I ran HSE03 calculations in VASP for 6 crystals that contain aluminium. The table gives their band gaps. The crystal structures had been relaxed beforehand with HSE06, a different method from the one used here. Unlike the other columns, the mean atomic mass is fixed by the formula.

| crystal | mean atomic mass (u) | band gap (eV) |
|---|---|---|
| AlWO4 (C2/m) | 45.80 | 2.09 |
| Al2Ru (Fddd) | 51.68 | 0.44 |
| Al3GaRu2 (C2) | 58.80 | 0.43 |
| AlGaRu (Fdd2) | 65.92 | 0.44 |
| AlGa3Ru2 (C2) | 73.05 | 0.43 |
| AlAgSe2 (I-42d) | 73.20 | 2.12 |

AlWO4 has a band gap of 2.09 eV and AlAgSe2 one of 2.12 eV, nearly the same. The mean atomic mass is 45.80 u for AlWO4 but 73.20 u for AlAgSe2. Band gap and mean atomic mass don't seem to be related here in any clear way. Split the table by whether the crystals contain gallium. The 3 that do average 0.43 eV in band gap, the others 1.55 eV.